Here we compare 9 crystals that contain gallium by their maximum zone-centre phonon frequency without LO shift and c-axis lattice thermal conductivity at 300 K. The values are not measured but calculated, with PBEsol in the unnamed plane-wave code. Unlike the other columns, the mean atomic mass was not calculated but taken from the formula.

```
crystal     structure  mean atomic mass (u)  max. phonon at Γ, no LO shift (cm⁻¹)  c-axis lattice thermal conductivity at 300 K (W/(m K))
GaB2Sb3          P3m1                 76.10                                   572                                                    17.1
GaAl3As4          R3m                 56.29                                   376                                                    28.5
GaIn2SbAs2      I-4m2                 95.16                                   228                                                     6.0
Ga2O3        P6_3/mmc                 37.49                                   696                                                     6.6
Ga3In2P5        I-4m2                 59.37                                   364                                                    28.4
AlGaInSb3        P3m1                 96.13                                   312                                                    10.7
GaIn2SbAs2       P3m1                 95.16                                   215                                                     6.8
AlGa3InSb5        R3m                 95.98                                   315                                                     8.6
AlGa4Sb5          R3m                 91.47                                   320                                                    21.8
```

Looking down the column for maximum zone-centre phonon frequency without LO shift, we find the highest value for Ga2O3 (696 cm⁻¹) and the lowest for GaIn2SbAs2 (P3m1) (215 cm⁻¹). Crystals with a higher mean atomic mass mostly have a lower maximum zone-centre phonon frequency without LO shift.

An exception is AlGaInSb3: its mean atomic mass is higher than that of GaIn2SbAs2 (P3m1) (96.13 u against 95.16 u), yet its maximum zone-centre phonon frequency without LO shift is higher (312 cm⁻¹ against 215 cm⁻¹). The 5 crystals that contain indium have a mean maximum zone-centre phonon frequency without LO shift of 287 cm⁻¹, the others one of 491 cm⁻¹.